Listed below are 9 crystals of space group P-42m together with their minimum direct gaps. These values were obtained from calculations with PBE performed in FLEUR. These calculations were performed on structures relaxed in advance with PBEsol. The mean atomic mass given in the table was not a result of the calculations but followed directly from the chemical formula.

| crystal | mean atomic mass (u) | minimum direct gap (eV) |
|---|---|---|
| ZrHf3O8 | 62.89 | 4.515 |
| HfSn3O8 | 55.22 | 1.826 |
| YAl2InN4 | 39.21 | 1.916 |
| YAlGa2N4 | 38.92 | 2.240 |
| Al2GaInN4 | 36.82 | 1.942 |
| YAl2GaN4 | 33.58 | 2.576 |
| ScAlGa2N4 | 33.43 | 2.939 |
| Li2VCuS4 | 32.08 | 1.560 |
| ScAl2GaN4 | 28.08 | 3.409 |

Within this set of crystals, the mean atomic mass and the minimum direct gap showed no clear connection. The minimum direct gap ranged from 1.560 eV for Li2VCuS4 to 4.515 eV for ZrHf3O8.